I used GPAW with PBE+D3(BJ) to calculate the formation energy and net spin moment per atom of the 11 crystals that contain chlorine in this table.

```
crystal             formation energy (eV/atom)  net moment per atom (μB)
TiCl3 (R-3)                             -1.719                      0.25
TiCl3 (P6_3/mcm)                        -1.725                      0.04
Li2ReCl6 (R-3)                          -1.298                      0.33
NiOsCl6 (C2)                            -0.615                      0.00
VBrClO (Imm2)                           -1.555                      0.25
VSbCl (P3m1)                            -0.466                      0.37
BeCuCl4 (P-4m2)                         -0.970                      0.07
VSBrCl (Imm2)                           -0.891                      0.25
NbFeAs2Cl2 (P-6m2)                      -0.487                      0.04
NiICl (R3m)                             -0.523                      0.67
TiNiCl6 (R3)                            -1.309                      0.25
```

There is no clear tendency linking net spin moment per atom and formation energy among these entries.